Calculations with PBE in CP2K 2026.2 give the effective electron mass and density of 18 crystals of space group Pm, collected in the table.

| crystal | electron mass (mₑ) | density (g/cm³) |
|---|---|---|
| Ca12AsP3N4 | 0.457 | 2.75 |
| ZrTi3O8 | 1.648 | 2.80 |
| Si5GeN8 | 0.458 | 3.51 |
| HfTi2VO8 | 1.643 | 3.57 |
| Zr2HfTiO8 | 1.264 | 3.67 |
| ZnAl2SiN4 | 0.319 | 3.96 |
| Si4GeSnN8 | 0.420 | 4.11 |
| Ba5Sr3Zn4S12 | 0.376 | 4.16 |
| MgZnCd2TeS3 | 0.150 | 4.26 |
| Ba7SrZn4S12 | 0.380 | 4.28 |
| Cd8Te3Se2S3 | 0.054 | 5.13 |
| Ge5SnN8 | 0.195 | 5.19 |
| BaSrTi2O6 | 0.775 | 5.31 |
| Ge2SnN4 | 0.185 | 5.34 |
| GeSn2N4 | 0.137 | 5.59 |
| SiGe2SnO8 | 0.208 | 5.74 |
| ScGa3In4N8 | 0.083 | 5.95 |
| SiGeSn2O8 | 0.206 | 5.99 |

- SiGeSn2O8 has the highest density in the table at 5.99 g/cm³, while Ca12AsP3N4 has the lowest at 2.75 g/cm³.
- Crystals with a larger effective electron mass tend to have a lower density.
- The trend does not hold for BaSrTi2O6 and ZnAl2SiN4. Although the effective electron mass of BaSrTi2O6 is larger (0.775 mₑ versus 0.319 mₑ), its density, 5.31 g/cm³, is higher than that of ZnAl2SiN4, 3.96 g/cm³.
- For the 6 crystals that contain tin, the density averages 5.33 g/cm³, compared with 4.11 g/cm³ for the rest.

Volumes obtained with PBE tend to exceed experimental values by a small margin, which lowers the calculated densities accordingly.